## A computational survey of elastic constant C12 and minimum direct gap in crystals of space group R3m

This table collects r2SCAN results for the elastic constant C12 and minimum direct gap of 8 crystals of space group R3m. I performed the calculations with the unnamed code.

\begin{tabular}{lrr}
\hline
crystal & C12 (GPa) & minimum direct gap (eV) \\
\hline
CsClO3 & 13 & 5.8 \\
RbClO3 & 14 & 5.7 \\
KClO3 & 14 & 5.5 \\
MgGaInO4 & 141 & 2.9 \\
V2MnCoBi2 & 117 & 0.5 \\
GaIn3As2P2 & 42 & 0.5 \\
V2MnCoSb2 & 123 & 0.4 \\
Ti2InNi2P & 100 & 0.3 \\
\hline
\end{tabular}

Crystals with a larger minimum direct gap tend to have a lower elastic constant C12. Compare MgGaInO4 and Ti2InNi2P. The minimum direct gap of MgGaInO4 is larger (2.9 eV against 0.3 eV), but its elastic constant C12 is higher (141 GPa against 100 GPa), contrary to the tendency. At the upper end of the elastic constant C12 values lies MgGaInO4 with 141 GPa. At the lower end lies CsClO3 with 13 GPa.